Computed values for films with (110) faces: work function and mean nearest-neighbour distance

These are my PBEsol results from GPAW for 9 films with (110) faces, listing the work function and mean nearest-neighbour distance of each.

\begin{tabular}{lrrrr}
\hline
crystal & crystal structure & film & work function (eV) & mean nearest-neighbour distance (Å) \\
\hline
TiTaSi2Ge2(110) & F222 & 6.3 Å & 4.657 & 2.46 \\
Mn2AuIr(110) & P4/mmm & 4.0 Å & 4.792 & 2.64 \\
MgSc(110) & CsCl type & 10.1 Å & 3.778 & 3.07 \\
AlGaCo2(110) & – & 8 Å, Al at the surface & 4.954 & 2.42 \\
AlGaCu(110) & half-Heusler & 10.1 Å & 4.630 & 2.48 \\
TiVGe4(110) & F222 & 4.2 Å & 4.532 & 2.56 \\
ZnCo2Ge(110) & Heusler & 6.0 Å & 4.929 & 2.41 \\
AlFeCoNi(110) & P4mm & 4.1 Å & 4.824 & 2.35 \\
Al3NiCuPt(110) & P4mm & 6.3 Å & 4.738 & 2.51 \\
\hline
\end{tabular}

As a rough trend, the entries with a larger work function have a smaller mean nearest-neighbour distance. One case that doesn't fit is Mn2AuIr(110) compared with AlGaCu(110). The work function of Mn2AuIr(110) is 4.792 eV and that of AlGaCu(110) is 4.630 eV, but the mean nearest-neighbour distance of Mn2AuIr(110) (2.64 Å) is larger than the 2.48 Å of AlGaCu(110). Likewise, AlGaCo2(110) has a larger work function than AlFeCoNi(110) (4.954 eV compared with 4.824 eV), and still its mean nearest-neighbour distance is larger, at 2.42 Å compared with 2.35 Å. I get the largest mean nearest-neighbour distance for MgSc(110), 3.07 Å, and the smallest mean nearest-neighbour distance for AlFeCoNi(110), 2.35 Å.